## Results for films with (001) faces that contain cadmium: mean nearest-neighbour distance and surface energy

The following table summarises mean nearest-neighbour distance and surface energy for 6 films with (001) faces that contain cadmium. The values were computed in UPET at the PET-OMAD-S level.

```
crystal     crystal structure    film  mean nearest-neighbour distance (Å)  surface energy (J/m²)
CdAs(001)                Pbca   8.0 Å                                 2.53                    0.4
LiCd(001)               Fd-3m  11.3 Å                                 2.82                    0.8
CdO(001)            rock salt   4.7 Å                                 2.33                    0.6
CdSe(001)           rock salt   8.6 Å                                 2.77                    0.3
Al5Cd(001)               P2/m  21.6 Å                                 2.85                    0.9
Cd(001)                I4/mmm  13.0 Å                                 2.94                    0.9
```

Crystals with a higher surface energy tend to have a larger mean nearest-neighbour distance as well, though not without exceptions. An exception is seen for CdO(001) and CdSe(001): CdO(001) has the higher surface energy of the two (0.6 J/m² against 0.3 J/m²), yet its mean nearest-neighbour distance is smaller (2.33 Å against 2.77 Å).